### Crystals that contain barium: minimum direct gaps

Calculated with G0W0@PBE in ABINIT, the minimum direct gaps of 9 crystals that contain barium are summarized in the following table. Structural relaxation had been carried out beforehand with r2SCAN. Only the mean atomic mass is derived from the formula, not from the calculations.

```
crystal	structure	minimum direct gap (eV)	mean atomic mass (u)
Ba2TlPCl2	P-6m2	1.443	96.82
Ba3SeO2	P-3m1	3.062	87.16
BaSnO3	cubic perovskite	2.511	60.81
BaTiO3	Amm2	4.074	46.64
BaTiO3	R3m	4.212	46.64
BaTiO3	P4mm	3.700	46.64
BaTiO3	cubic perovskite	3.147	46.64
BaH2	P6_3/mmc	4.182	46.45
BaCO3	R3m	7.312	39.47
```

BaCO3 shows the largest minimum direct gap in the set, 7.312 eV, and Ba2TlPCl2 the smallest, 1.443 eV. Crystals with a higher mean atomic mass tend to have a smaller minimum direct gap. For Ba3SeO2 and BaSnO3, the trend does not hold: the mean atomic mass is 87.16 u for Ba3SeO2 and 60.81 u for BaSnO3, whereas the minimum direct gap is 3.062 eV and 2.511 eV, respectively, so the minimum direct gap of Ba3SeO2 is larger.